Here we have 7 crystals of space group I4/mmm. Their net spin moment per atom, degree of spin polarisation near the Fermi level and product of resistivity and mean free path were computed with PBEsol, using VASP.

```json
[
  {"crystal": "Co2NiCu", "net moment per atom (μB)": 0.9, "degree of spin polarisation (%)": 72.1, "resistivity × mean free path (×10⁻¹⁶ Ω m²)": 6.42},
  {"crystal": "TiCo3", "net moment per atom (μB)": 0.7, "degree of spin polarisation (%)": 56.7, "resistivity × mean free path (×10⁻¹⁶ Ω m²)": 7.18},
  {"crystal": "CoCu3", "net moment per atom (μB)": 0.3, "degree of spin polarisation (%)": 74.3, "resistivity × mean free path (×10⁻¹⁶ Ω m²)": 8.21},
  {"crystal": "Fe2PdPt", "net moment per atom (μB)": 1.6, "degree of spin polarisation (%)": 44.9, "resistivity × mean free path (×10⁻¹⁶ Ω m²)": 8.24},
  {"crystal": "TlCo2Se2", "net moment per atom (μB)": 0.3, "degree of spin polarisation (%)": 18.6, "resistivity × mean free path (×10⁻¹⁶ Ω m²)": 14.88},
  {"crystal": "KCo2Se2", "net moment per atom (μB)": 0.4, "degree of spin polarisation (%)": 31.8, "resistivity × mean free path (×10⁻¹⁶ Ω m²)": 16.29},
  {"crystal": "SrFe2Bi2", "net moment per atom (μB)": 1.0, "degree of spin polarisation (%)": 3.1, "resistivity × mean free path (×10⁻¹⁶ Ω m²)": 21.99}
]
```

Looking at the product of resistivity and mean free path, SrFe2Bi2 sits at the top with 21.99 ×10⁻¹⁶ Ω m², while Co2NiCu is at the bottom with 6.42 ×10⁻¹⁶ Ω m². As a rule, crystals with a higher degree of spin polarisation near the Fermi level here have a smaller product of resistivity and mean free path, though not every pair follows it. The tendency does not hold for CoCu3 and Co2NiCu. The degree of spin polarisation near the Fermi level is 74.3 % for CoCu3 and 72.1 % for Co2NiCu, while the product of resistivity and mean free path is 8.21 ×10⁻¹⁶ Ω m² and 6.42 ×10⁻¹⁶ Ω m² respectively, so the product of resistivity and mean free path of CoCu3 is larger.